# Calculated electron affinity, mean nearest-neighbour distance and band gap for films with (11-20) faces

The unnamed code was used to calculate the electron affinity, mean nearest-neighbour distance and band gap of 13 films with (11-20) faces with r2SCAN, and the results were entered in the table.

```
crystal            crystal structure                    film  electron affinity (eV)  mean nearest-neighbour distance (Å)  band gap (eV)
Gd2O3(11-20)                       –  7 Å, Gd at the surface                     1.4                                 2.20            2.8
ZrZnN2(11-20)                   P3m1                   8.2 Å                     2.0                                 1.97            2.5
BaAgP(11-20)                P6_3/mmc                   8.9 Å                     2.5                                 2.72            0.8
LiNbO2(11-20)               P6_3/mmc                   5.7 Å                     2.6                                 1.97            0.2
ZnSe(11-20)                 wurtzite                   4.0 Å                     3.0                                 2.37            3.2
NaCoO2(11-20)                   R-3m                  10.1 Å                     3.1                                 1.98            0.5
Mg2CdHgTe4(11-20)               P3m1                   4.6 Å                     3.2                                 2.74            2.6
MgZnO2(11-20)                    R3m                   6.5 Å                     3.3                                 1.90            2.4
InP(11-20)                  wurtzite                   4.2 Å                     3.5                                 2.49            2.3
Al2PN(11-20)                    P3m1                   7.0 Å                     3.5                                 1.96            2.0
MgBe2As2(11-20)                P-3m1                  11.3 Å                     3.6                                 2.34            1.2
MgZn2P2(11-20)                 P-3m1                   9.8 Å                     3.8                                 2.44            1.0
CdS(11-20)                  wurtzite                  10.3 Å                     4.2                                 2.50            2.2
```

No clear relation between the band gap and the electron affinity appeared in this table.